The table lists the minimum optical phonon frequency, longitudinal speed of sound and Debye temperature of 9 crystals of space group Cm, calculated with PET-MAD-S 1.6+D3(BJ) in UPET.

```
crystal       min. optical phonon at Γ (cm⁻¹)  longitudinal speed of sound (km/s)  elastic Debye temperature (K)
AlB2PN2                                183.56                               8.018                            635
Al2Ga2InP5                              72.08                               6.146                            419
Al4In3As2P5                             52.40                               5.580                            362
ZnCu2SiSeS3                             69.10                               5.267                            339
Ga4SbAs2P                               57.62                               4.759                            321
Ga3In3Sb2As4                            44.74                               4.132                            254
Ga2In3Sb5                               41.72                               3.693                            214
Sb2Te2Se                                34.12                               2.918                            177
Cd2Hg2Te3Se                             13.71                               2.874                            130
```

Crystals with a higher minimum optical phonon frequency mostly have a higher longitudinal speed of sound as well. The tendency fails for ZnCu2SiSeS3 and Al4In3As2P5. Although ZnCu2SiSeS3 has the higher minimum optical phonon frequency, 69.10 cm⁻¹ against 52.40 cm⁻¹, its longitudinal speed of sound of 5.267 km/s is lower than the 5.580 km/s of Al4In3As2P5. Averaged over the 3 crystals that contain aluminium, the minimum optical phonon frequency is 102.68 cm⁻¹, against 43.50 cm⁻¹ for the rest.